# Crystals of space group I4_1/a: calculated formation energy and band gap

Below we give the formation energy and band gap for 11 crystals of space group I4_1/a, as calculated with PBEsol in Quantum ESPRESSO 7.5. We obtain the mean atomic mass from the chemical formula, not from the calculations.

```
crystal	mean atomic mass (u)	formation energy (eV/atom)	band gap (eV)
Li2Si2O5	16.67	-2.61	4.353
NaTcO4	30.66	-1.69	2.883
LiIO4	32.97	-0.72	1.585
ScNbO4	33.64	-3.14	3.360
TiSnO4	38.43	-2.32	2.125
CdNi2O4	41.97	-0.89	0.000
LaVO4	42.31	-3.08	3.088
NaReO4	45.53	-1.85	3.661
ZrHfS4	66.33	-1.42	0.906
NbSe2	83.62	-0.66	0.000
SrWSe4	97.89	-0.69	0.563
```

The formation energy ranges from -3.14 eV/atom for ScNbO4 to -0.66 eV/atom for NbSe2. The formation energy and the band gap run in opposite directions: where the formation energy is higher, the band gap is usually smaller. Compared with ScNbO4, Li2Si2O5 has a higher formation energy (-2.61 eV/atom against -3.14 eV/atom), yet a larger band gap (4.353 eV against 3.360 eV), contrary to the trend. We split the table into the 8 crystals that contain oxygen and the others. Their mean formation energy is -2.04 eV/atom and -0.92 eV/atom, respectively.